**Calculated mean nearest-neighbour distance, band gap, surface energy and density of states near the Fermi level of films that contain oxygen**

The following table presents calculated values of the mean nearest-neighbour distance, band gap, surface energy and density of states near the Fermi level for 11 films that contain oxygen. The calculations were performed in Quantum ESPRESSO 7.5 with PBEsol.

```
crystal        crystal structure    film  mean nearest-neighbour distance (Å)  band gap (eV)  surface energy (J/m²)  DOS within 0.2 eV of the Fermi level (states/eV per atom)
CuO(101)                P4_2/mmc  10.1 Å                               1.8734           0.00                   0.73                                                       0.59
NbO(110)                   Pm-3m   4.0 Å                               1.9898           0.00                   2.92                                                       0.82
LiMoO2(11-20)               R-3m   4.1 Å                               2.0017           0.00                   1.94                                                       0.50
Sr2CrO4(001)              I4/mmm  12.6 Å                               2.0872           0.00                   0.65                                                       0.40
MoO2(100)               P4_2/mnm  11.5 Å                               1.9394           0.00                   1.37                                                       0.72
IrO2(100)                 rutile  13.5 Å                               1.9517           0.00                   2.25                                                       0.71
HfTiW2O8(010)               Cmmm   6.9 Å                               1.9368           0.00                   0.98                                                       0.57
YCrO4(001)                I4_1/a   8.4 Å                               1.7950           0.00                   0.71                                                       0.44
NbVO4(100)                 I-4m2   3.9 Å                               1.8619           0.00                   0.63                                                       0.47
VO2(001)                  rutile   5.6 Å                               1.7730           0.00                   1.25                                                       0.49
Sr2CuO3(010)                Immm   5.9 Å                               2.0982           0.00                   1.16                                                       0.34
```

The surface energy ranges from 0.63 J/m² for NbVO4(100) to 2.92 J/m² for NbO(110). The density of states near the Fermi level and the surface energy tend to increase together: crystals with a higher density of states near the Fermi level mostly show a higher surface energy. CuO(101) departs from this tendency: its density of states near the Fermi level is higher than that of VO2(001) (0.59 states/eV per atom against 0.49 states/eV per atom), yet its surface energy is lower (0.73 J/m² against 1.25 J/m²).